### Calculated bulk modulus, Poisson's ratio and volume per atom of crystals of three elements

The bulk modulus, Poisson's ratio and volume per atom of 9 crystals of three elements were calculated with MACE at the MACE-MPA-0 level and are collected in the table.

```
crystal          structure  bulk modulus (GPa)  Poisson's ratio  volume per atom (Å³)
LiTbPb        half-Heusler                  47            0.217                  24.6
Co3NiTe4              P2/m                  89            0.282                  18.0
BaTiS3    cubic perovskite                  66            0.283                  22.4
Si2Ge3Sn                Cm                  63            0.296                  24.0
MgTiO3    cubic perovskite                 172            0.312                  11.4
AlIn2Bi3              P3m1                  34            0.350                  37.2
LiInSn        half-Heusler                  31            0.365                  25.8
PtIrMo6               Pm-3                 295            0.385                  15.5
LaSi2Ge2             P-3m1                  63            0.390                  21.8
```

The Poisson's ratio and the volume per atom do not appear to be related here in any clear way. At the top end, LaSi2Ge2 reaches a Poisson's ratio of 0.390, and at the bottom end LiTbPb has 0.217.